The density of states near the Fermi level and volume per atom tabulated here were calculated for 8 crystals that contain tantalum. The calculations used PBEsol and were run in VASP. Of the quantities tabulated, only the mean atomic mass is obtained from the formula rather than calculated.

```
crystal   structure  DOS within 0.2 eV of the Fermi level (states/eV per atom)  mean atomic mass (u)  volume per atom (Å³)
Ta2CS          R-3m                                                       0.33                   101                 13.50
TaC          P6_3mc                                                       0.35                    96                 13.76
Ta4Nb2N3         Cm                                                       0.36                   106                 13.14
ScTaFeRu       P4mm                                                       0.37                    96                 14.93
Ta2NbCN2       P3m1                                                       0.40                    82                 10.85
TaMo3N4        C2/m                                                       0.47                    66                 10.01
TaMoN2       P4/mmm                                                       0.56                    76                 10.22
Hf2TaC         Imm2                                                       0.74                   137                 16.16
```

Taken as a whole, the table suggests that a higher mean atomic mass usually accompanies a larger volume per atom. ScTaFeRu and Ta4Nb2N3 illustrate an exception: the volume per atom of ScTaFeRu (14.93 Å³) is larger than that of Ta4Nb2N3 (13.14 Å³), but the mean atomic mass of ScTaFeRu (96 u) is lower than that of Ta4Nb2N3 (106 u).